## Young's modulus and Poisson's ratio calculated for crystals that contain oxygen

For 9 crystals that contain oxygen, the Young's modulus and Poisson's ratio were obtained from r2SCAN calculations in the unnamed plane-wave code and are collected in the following table. The mean atomic mass is included for reference and is derived from the chemical formula rather than from the calculations.

\begin{tabular}{lrrr}
\hline
crystal & Young's modulus (GPa) & mean atomic mass (u) & Poisson's ratio \\
\hline
Mg3ZnO4 (Pm-3m) & 289 & 25 & 0.22 \\
MgSiO3 (R3c) & 385 & 20 & 0.24 \\
ZrSi3O8 (P2/m) & 424 & 25 & 0.25 \\
SiGeSn2O8 (Cmm2) & 328 & 39 & 0.27 \\
TiZnO3 (Pna2\_1) & 214 & 32 & 0.30 \\
LuNbGe2O8 (I-4m2) & 233 & 45 & 0.31 \\
LiRhO2 (R-3m) & 150 & 35 & 0.31 \\
YGa2InO6 (P-3m1) & 209 & 44 & 0.32 \\
NiCuO2 (P-4m2) & 98 & 39 & 0.41 \\
\hline
\end{tabular}

A tendency for the Poisson's ratio to be lower in crystals whose Young's modulus is higher can be seen in the table. An exception is found for ZrSi3O8 and Mg3ZnO4. The Young's modulus of ZrSi3O8 is higher (424 GPa against 289 GPa), yet its Poisson's ratio is higher (0.25 against 0.22). The lowest Young's modulus is obtained for NiCuO2, with 98 GPa, and the highest for ZrSi3O8, with 424 GPa.